## Distance to the site's neighbours and change in volume per atom for a set of point defects in crystals that contain tin

The table below lists the distance to the site's neighbours and change in volume per atom of 9 point defects in crystals that contain tin, as calculated with PBE in Quantum ESPRESSO 7.5.

| crystal | crystal structure | defect | mean distance to neighbours (Å) | change in volume (%) |
|---|---|---|---|---|
| GeSnO4 | P2_1/c | 16.7% In | 2.14 | 0.805 |
| Si6Ge5Sn | P3m1 | 5.56% Ga | 2.46 | 0.161 |
| Si5Sn | P3m1 | As-doped, cell of 24 atoms | 2.57 | 0.740 |
| GeSnTeS | R3m | Sb-doped, cell of 28 atoms | 2.67 | −0.243 |
| Si2Ge5Sn | Cm | 20% In | 2.68 | 5.753 |
| Ge2SnPb | P-4m2 | 25% P | 2.71 | 0.184 |
| SnAs | rock salt | Ge-doped, cell of 32 atoms | 2.89 | −0.158 |
| Sn4PbSe5 | I4/mmm | 4% As | 2.95 | −0.112 |
| GeSn2Te2Se | Cm | 12.5% I | 3.21 | 1.144 |

At the upper end of the distance to the site's neighbours values stands GeSn2Te2Se with 12.5% I, with 3.21 Å. At the lower end stands GeSnO4 with 16.7% In, with 2.14 Å. Within this table, the distance to the site's neighbours and the change in volume per atom show no clear relation to each other. For Si2Ge5Sn with 20% In and Ge2SnPb with 25% P the distance to the site's neighbours is nearly identical (2.68 Å and 2.71 Å), while the change in volume per atom differs noticeably (5.753 % and 0.184 %).